# Single layers: calculated band gap, electron affinity and ionisation energy

The band gap, electron affinity and ionisation energy of 8 single layers have been calculated with r2SCAN+rVV10, using VASP 6.6.1. The results are collected in the following table. The structures used here had been relaxed beforehand with PBEsol.

| crystal | band gap (eV) | electron affinity (eV) | ionisation energy (eV) |
|---|---|---|---|
| CdCl2 | 4.75 | 3.560 | 8.313 |
| CdBr2 | 4.03 | 3.534 | 7.562 |
| CdI2 | 2.94 | 3.662 | 6.599 |
| In2Se3 | 0.74 | 5.797 | 6.542 |
| SnSe2 | 1.07 | 5.231 | 6.296 |
| Bi3SbTe6 | 1.14 | 4.268 | 5.408 |
| BiSb3Te6 | 0.98 | 4.197 | 5.181 |
| PbO | 3.04 | 1.835 | 4.871 |

The largest band gap in the table is found for CdCl2 (4.75 eV), the smallest for In2Se3 (0.74 eV). Where the electron affinity is larger, the band gap is mostly smaller. This tendency is not followed by CdCl2 and PbO. Although CdCl2 has the larger electron affinity (3.560 eV, compared with 1.835 eV for PbO), its band gap of 4.75 eV is larger than the 3.04 eV of PbO. Among the crystals, 3 contain cadmium. Their mean band gap is 3.91 eV, against 1.39 eV for the remainder.